### Table of mean nearest-neighbour distance and density, crystals of space group P-6m2

Scope: 13 crystals of space group P-6m2. Quantities: mean nearest-neighbour distance and density. All were calculated with PET-OMat-S in UPET 0.3.1.

```
crystal     mean nearest-neighbour distance (Å)  density (g/cm³)
Li6SbN                                     2.25              2.5
InCu2Ag                                    2.56              7.9
InAgSn2                                    2.91              7.1
Ta2NbC3                                    2.15             10.2
InAlSb2                                    2.86              5.0
TiNbVN3                                    2.14              6.6
FeCo                                       2.44              9.0
Ca2SeS                                     2.84              2.6
Ti7V                                       2.83              4.8
TiSiO4                                     1.67              1.9
BaSrV2O6                                   2.14              5.1
Co2PdPtGe2                                 2.52             11.3
GaIr2Pb                                    2.65             14.2
```

The density of GaIr2Pb is the highest in the set (14.2 g/cm³). The density of TiSiO4 is the lowest (1.9 g/cm³). There is no clear trend between the mean nearest-neighbour distance and the density here. Ta2NbC3 and BaSrV2O6 have nearly the same mean nearest-neighbour distance (2.15 Å and 2.14 Å). Their density differs clearly: 10.2 g/cm³ against 5.1 g/cm³.